### Calculated values of Young's modulus, elastic constant C13, formation energy and elastic constant C44 for crystals that contain gallium

We calculated the Young's modulus, elastic constant C13, formation energy and elastic constant C44 of 9 crystals that contain gallium with PBE as implemented in the unnamed code, and the values are collected in the table.

```
crystal         structure  Young's modulus (GPa)  C13 (GPa)  formation energy (eV/atom)  C44 (GPa)
LuSc3Al2Ga2O12         R3                    206       88.1                       -2.90         74
GaIn4P5             I-4m2                     86       47.2                       -0.26         44
AlGa2As2N            P3m1                     86       43.2                       -0.23         37
YSc2GaN4              R3m                    224       87.0                       -1.30         80
AlGa2In2P5          I-4m2                    102       51.6                       -0.37         51
LaAl2GaO6              R3                    208       89.5                       -2.69         64
AlGaIn2S6              R3                     79       46.1                       -0.64         22
GaB5P6               P31m                    294       30.2                       -0.31        106
GaPb2SbO6          P4/mmm                    186       92.7                       -1.30         58
```

Of the crystals in the table, AlGa2As2N had the highest formation energy (-0.23 eV/atom) and LuSc3Al2Ga2O12 the lowest formation energy (-2.90 eV/atom). When the crystals were compared pairwise, the one with the higher elastic constant C13 usually had the lower formation energy. For GaPb2SbO6 and LuSc3Al2Ga2O12, the relation was reversed: GaPb2SbO6 had the higher elastic constant C13 (92.7 GPa, compared with 88.1 GPa), yet its formation energy (-1.30 eV/atom) was higher than that of LuSc3Al2Ga2O12 (-2.90 eV/atom). Averaged over the 3 crystals that contain oxygen, the formation energy was -2.30 eV/atom, whereas the average over the rest was -0.52 eV/atom. Although the elastic constant C13 of LuSc3Al2Ga2O12 (88.1 GPa) was close to that of YSc2GaN4 (87.0 GPa), the formation energy differed markedly, at -2.90 eV/atom against -1.30 eV/atom. Not all of the crystals considered here are known to be accessible in practice, since some exist only on paper, and calculations of this kind do not settle the question.